This table records the calculated elastic constant C11, bulk modulus, lattice parameter a and Debye temperature for 17 crystals of the Cu3Au type. All calculations were done with SevenNet-0 in SevenNet.

| crystal | C11 (GPa) | bulk modulus (GPa) | a (Å) | elastic Debye temperature (K) |
|---|---|---|---|---|
| GaRu3 | 275.10 | 254.48 | 3.8220 | 176.9 |
| MnPt3 | 265.19 | 222.36 | 3.9342 | 212.7 |
| MnNi3 | 240.25 | 180.97 | 3.5588 | 394.1 |
| FeNi3 | 218.58 | 174.34 | 3.5347 | 376.4 |
| YPt3 | 218.47 | 170.17 | 4.1295 | 216.6 |
| Fe3Pt | 164.21 | 156.72 | 3.7399 | 229.1 |
| Zn3W | 175.32 | 141.23 | 3.8693 | 250.0 |
| VZn3 | 148.71 | 119.42 | 3.8335 | 319.2 |
| VAg3 | 132.28 | 107.49 | 4.1009 | 237.5 |
| Al3Ni | 134.06 | 104.05 | 3.8412 | 312.2 |
| HfAg3 | 124.82 | 102.70 | 4.2068 | 200.1 |
| Zr3Ga | 119.33 | 101.44 | 4.3621 | 178.5 |
| TiAl3 | 121.18 | 95.97 | 3.9793 | 232.3 |
| NiAg3 | 109.54 | 90.26 | 4.0168 | 201.6 |
| MnZn3 | 89.81 | 72.29 | 3.8084 | 221.2 |
| ThPb3 | 66.08 | 60.82 | 4.9266 | 102.6 |
| ThSn3 | 64.89 | 60.16 | 4.7596 | 121.6 |

Crystals with a higher elastic constant C11 mostly had a higher bulk modulus as well. The tendency did not hold for Zn3W and Fe3Pt. Although the elastic constant C11 of Zn3W was higher (175.32 GPa, compared with 164.21 GPa), its bulk modulus came out lower (141.23 GPa, compared with 156.72 GPa). We compared the 3 crystals that contain platinum with the rest: their mean bulk modulus was 183.08 GPa, compared with 118.97 GPa for the others. GaRu3 gave the highest bulk modulus of all the crystals listed (254.48 GPa), and ThSn3 gave the lowest bulk modulus (60.16 GPa).